The maximum zone-centre phonon frequency without LO shift and minimum optical phonon frequency shown here for 16 crystals that contain tantalum come from rVV10 calculations run in the unnamed plane-wave code.

| crystal | max. phonon at Γ, no LO shift (cm⁻¹) | min. optical phonon at Γ (cm⁻¹) |
|---|---|---|
| TaPb2BiO6 (Pmm2) | 776.50 | -128 |
| Ba2TaBiO6 (Pmm2) | 749.13 | 23 |
| Sr2TaBiO6 (Pmm2) | 747.64 | -61 |
| TaW3Se2S6 (P3m1) | 402.39 | 14 |
| TaS2 (P6_3/mmc) | 384.64 | 18 |
| TaS2 (R3m) | 384.07 | 215 |
| TaSbS4 (P-6m2) | 370.37 | 19 |
| TaTeS (P-6m2) | 363.87 | 19 |
| TaSnSe2S2 (P-3m1) | 336.72 | 27 |
| Hf3TaSe6S2 (P2/m) | 296.22 | 47 |
| TaSe5 (Cmcm) | 282.09 | 22 |
| TaWSe4 (P-3m1) | 278.89 | 12 |
| TaWSe4 (P-6m2) | 277.81 | 19 |
| TaMoTe4 (P-6m2) | 259.84 | 21 |
| TaWTe4 (P-3m1) | 221.91 | 13 |
| TaWTe4 (P-6m2) | 220.51 | 20 |

There is no clear connection between the minimum optical phonon frequency and the maximum zone-centre phonon frequency without LO shift for these crystals. Some frequencies below are listed as negative. These are imaginary frequencies, and they mean the structure isn't stable as given here.